**Results for point defects in crystals that contain antimony: distance to the site's neighbours and change in volume per atom**

For 11 point defects in crystals that contain antimony, the distance to the site's neighbours and change in volume per atom were calculated with rev-vdW-DF2 using VASP, and the results are collected in the table below.

| crystal | crystal structure | defect | mean distance to neighbours (Å) | change in volume (%) |
|---|---|---|---|---|
| SbI3 | R-3 | 25% Zn | 2.87 | -5.30 |
| YGe2SbTe5 | P3m1 | 20% As | 2.77 | -4.62 |
| GaGe2SbTe5 | P3m1 | Si-doped, cell of 36 atoms | 2.95 | -1.31 |
| BiSb3Se6 | R3m | Cd-doped, cell of 30 atoms | 2.89 | -1.29 |
| GeBiSbS4 | R3m | Sn-doped, cell of 28 atoms | 2.85 | -0.37 |
| GeBi2Sb2Te7 | P-3m1 | Cl-doped, cell of 36 atoms | 3.00 | -0.04 |
| NbSbI | P-6m2 | 12.5% Te | 2.78 | 0.17 |
| Sb2TeSe2 | R3m | 14.3% Bi | 3.04 | 0.35 |
| SbTe | P-3m1 | I-doped, cell of 48 atoms | 3.30 | 0.42 |
| GeBi3SbTe7 | P3m1 | I-doped, cell of 36 atoms | 3.26 | 1.04 |
| Sc2GeSb2Se7 | P-3m1 | 14.3% I | 3.41 | 3.79 |

In terms of change in volume per atom, the extremes are Sc2GeSb2Se7 with 14.3% I (3.79 %) and SbI3 with 25% Zn (-5.30 %). On the whole, the change in volume per atom tends to rise with the distance to the site's neighbours. The tendency does not hold for Si-doped GaGe2SbTe5 and NbSbI with 12.5% Te. The distance to the site's neighbours is 2.95 Å for Si-doped GaGe2SbTe5 and 2.78 Å for NbSbI with 12.5% Te, while the change in volume per atom is -1.31 % and 0.17 % respectively, so the change in volume per atom of Si-doped GaGe2SbTe5 is smaller.